# Surface energy and mean nearest-neighbour distance for a set of films with (10-10) faces that contain tellurium

The table below lists surface energy and mean nearest-neighbour distance for 8 films with (10-10) faces that contain tellurium. All values were calculated at the PET-OMat-S level with UPET.

| crystal | crystal structure | film | surface energy (J/m²) | mean nearest-neighbour distance (Å) |
|---|---|---|---|---|
| CdSn2Te3(10-10) | P-3m1 | 11.6 Å | 0.224 | 2.984 |
| CrGeTe2(10-10) | P-3m1 | 7.2 Å | 0.154 | 2.789 |
| PtTe(10-10) | NiAs type | 3.7 Å | 0.254 | 2.754 |
| ZnNiTe2(10-10) | P-3m1 | 3.7 Å | 0.263 | 2.630 |
| RhTe2(10-10) | CdI2 type | 10.2 Å | 0.595 | 2.612 |
| NiCuTe2(10-10) | P-3m1 | 7.2 Å | 0.327 | 2.583 |
| NiTe2(10-10) | CdI2 type | 6.6 Å | 0.344 | 2.526 |
| BeTe(10-10) | wurtzite | 13.8 Å | 0.371 | 2.408 |

A higher surface energy mostly goes with a smaller mean nearest-neighbour distance in this set. A counterexample is RhTe2(10-10) against NiTe2(10-10): its surface energy is higher (0.595 J/m² against 0.344 J/m²), but its mean nearest-neighbour distance of 2.612 Å is larger than the 2.526 Å of NiTe2(10-10). The mean nearest-neighbour distance ranges from 2.408 Å for BeTe(10-10) to 2.984 Å for CdSn2Te3(10-10).